For 9 films that contain sulfur, the table gives the ionisation energy, electron affinity and minimum direct gap as obtained from HSEsol calculations carried out with VASP. These calculations start from structures relaxed with r2SCAN, not with the method used for the properties themselves.

| crystal | crystal structure | film | ionisation energy (eV) | electron affinity (eV) | minimum direct gap (eV) |
|---|---|---|---|---|---|
| Cu2GeS3(010) | Cc | 16.7 Å | 5.8 | 4.36 | 1.48 |
| K2S(111) | antifluorite | 8.6 Å | 3.9 | 1.03 | 2.98 |
| InCdSbS(11-20) | R3m | 4.4 Å | 5.8 | 3.23 | 2.59 |
| Cd2HgTeS2(11-20) | P3m1 | 4.3 Å | 6.2 | 3.66 | 2.57 |
| Cd5TeSe2S2(100) | I-4m2 | 8.6 Å | 6.0 | 4.08 | 1.93 |
| Pb2TeS(11-20) | R-3m | 8.9 Å | 5.1 | 3.44 | 1.79 |
| InCuSeS(010) | Cc | 11.9 Å | 5.8 | 4.32 | 1.45 |
| BaAg2SnS4(010) | I222 | 3.6 Å | 6.6 | 3.51 | 3.08 |
| YbS(001) | rock salt | 17.0 Å | 5.7 | 2.98 | 2.72 |

Of the crystals listed, Cu2GeS3(010) has the largest electron affinity, 4.36 eV, and K2S(111) the smallest, 1.03 eV. There is a general tendency in the table for the minimum direct gap to be smaller when the electron affinity is larger. An exception is found in Cd2HgTeS2(11-20) and Pb2TeS(11-20), where the crystal with the larger electron affinity, Cd2HgTeS2(11-20) (3.66 eV against 3.44 eV), has the larger minimum direct gap, 2.57 eV against 1.79 eV. One more exception involves BaAg2SnS4(010) and InCdSbS(11-20). If we compare the two, the electron affinity of BaAg2SnS4(010) is larger, 3.51 eV against 3.23 eV. Its minimum direct gap, however, is larger: 3.08 eV for BaAg2SnS4(010) and 2.59 eV for InCdSbS(11-20).